Calculated formation energy and mean nearest-neighbour distance for crystals of space group Cm

The table below lists the formation energy and mean nearest-neighbour distance of 8 crystals of space group Cm, all calculated with SevenNet-0 in SevenNet.

| crystal | formation energy (eV/atom) | mean nearest-neighbour distance (Å) |
|---|---|---|
| Al3GaO6 | −2.744 | 1.8114 |
| ScAlGa2O6 | −2.582 | 1.8883 |
| CrAlB3 | −0.277 | 1.9171 |
| Al2GaInN4 | −0.763 | 1.9501 |
| MgZn3O4 | −1.773 | 1.9957 |
| Cd2CuGeO4 | −0.920 | 1.9976 |
| AlGa3Sb2As2 | −0.257 | 2.5323 |
| AlIn2Sb2P | −0.180 | 2.5679 |

No crystal in the table exceeds AlIn2Sb2P in formation energy (−0.180 eV/atom), and none falls below Al3GaO6 (−2.744 eV/atom). Compare the mean nearest-neighbour distance with the formation energy: where one is larger, the other is usually higher too. A counterexample is found in MgZn3O4 and CrAlB3: 1.9957 Å against 1.9171 Å in mean nearest-neighbour distance, so MgZn3O4 has the larger mean nearest-neighbour distance, but −1.773 eV/atom against −0.277 eV/atom in formation energy, so its formation energy is lower. ScAlGa2O6 (1.8883 Å) and CrAlB3 (1.9171 Å) are close in mean nearest-neighbour distance, yet they stand well apart in formation energy, at −2.582 eV/atom and −0.277 eV/atom.